## Table of volume per atom and density for crystals that contain oxygen

The table below lists volume per atom and density for 17 crystals that contain oxygen, calculated with SevenNet-0 in SevenNet. Mean atomic mass comes directly from the chemical formula, not from the calculations.

| crystal | structure | volume per atom (Å³) | mean atomic mass (u) | density (g/cm³) |
|---|---|---|---|---|
| TiSnPb2O6 | I4/m | 13.23 | 67.7 | 8.5 |
| Ba2ZrHfO6 | Fm-3m | 15.11 | 64.0 | 7.0 |
| Ba2ScBiO6 | P4/mmm | 15.54 | 62.5 | 6.7 |
| In3Cu5O4 | Cm | 15.98 | 60.5 | 6.3 |
| LiHf2SbO6 | I-42m | 13.07 | 58.2 | 7.4 |
| Sr2CuWO6 | Fm-3m | 12.93 | 51.9 | 6.7 |
| BaTiO3 | P4mm | 13.58 | 46.6 | 5.7 |
| ZrAl2PbO6 | Imm2 | 10.80 | 44.8 | 6.9 |
| MnZnSb2O7 | C2 | 14.99 | 43.3 | 4.8 |
| Ge4SN4O | Cm | 15.01 | 39.5 | 4.4 |
| NaSbO3 | Pnma | 11.80 | 38.5 | 5.4 |
| Sc2GaInO6 | P1 | 12.41 | 37.0 | 5.0 |
| Na2SeO | P31m | 20.29 | 35.2 | 2.9 |
| ZrTiO4 | I-4m2 | 13.36 | 33.8 | 4.2 |
| Mg4SiSnO8 | C2/m | 10.97 | 26.6 | 4.0 |
| Al2SiGeO7 | Cm | 10.77 | 24.2 | 3.7 |
| CaLi2MgP2O8 | P-3 | 10.74 | 19.2 | 3.0 |

TiSnPb2O6 has the highest density, 8.5 g/cm³, and Na2SeO the lowest, 2.9 g/cm³. Mean atomic mass generally follows density: crystals whose density is higher mostly have a higher mean atomic mass. The tendency does not hold for ZrAl2PbO6 and In3Cu5O4. With density values of 6.9 g/cm³ and 6.3 g/cm³, the mean atomic mass of ZrAl2PbO6 is lower: 44.8 u against 60.5 u. In3Cu5O4 is less dense than ZrAl2PbO6 despite its heavier atoms. Each atom of In3Cu5O4 occupies 15.98 Å³, compared with 10.80 Å³ for ZrAl2PbO6, and that accounts for the difference. LiHf2SbO6 and Ba2ScBiO6 also break the tendency. LiHf2SbO6 has the higher density of the two, 7.4 g/cm³ against 6.7 g/cm³, but its mean atomic mass of 58.2 u is lower than the 62.5 u of Ba2ScBiO6. Density is mean atomic mass over volume per atom. For Ba2ScBiO6 the mean atomic mass is higher than for LiHf2SbO6, but the volume per atom is larger as well, 15.54 Å³ against 13.07 Å³. That makes Ba2ScBiO6 the less dense of the two.